**Calculated density, volume per atom and net spin moment per atom of crystals that contain sulfur**

This memo covers 6 crystals that contain sulfur. Their density, volume per atom and net spin moment per atom were calculated with VASP 6.6.1 using rVV10, and the results are tabulated below.

<table>
<tr><th>crystal</th><th>density (g/cm³)</th><th>volume per atom (Å³)</th><th>net moment per atom (μB)</th></tr>
<tr><td>TiGaS2Br2 (Pmm2)</td><td>3.96</td><td>23.87</td><td>0.156</td></tr>
<tr><td>MnPS4 (C2/m)</td><td>2.85</td><td>20.83</td><td>0.666</td></tr>
<tr><td>NiPS4 (C2/m)</td><td>3.10</td><td>19.44</td><td>0.143</td></tr>
<tr><td>ZnCoS2 (P-4m2)</td><td>4.10</td><td>19.10</td><td>0.000</td></tr>
<tr><td>NiPS3 (C2/m)</td><td>3.27</td><td>18.86</td><td>0.000</td></tr>
<tr><td>NbVMo2S8 (P-6m2)</td><td>4.37</td><td>18.74</td><td>0.083</td></tr>
</table>

On the whole, crystals with a larger volume per atom also have a larger net spin moment per atom. This does not hold for every pair. ZnCoS2 has the larger volume per atom (19.10 Å³ against 18.74 Å³ for NbVMo2S8), yet its net spin moment per atom is smaller: 0.000 μB against 0.083 μB.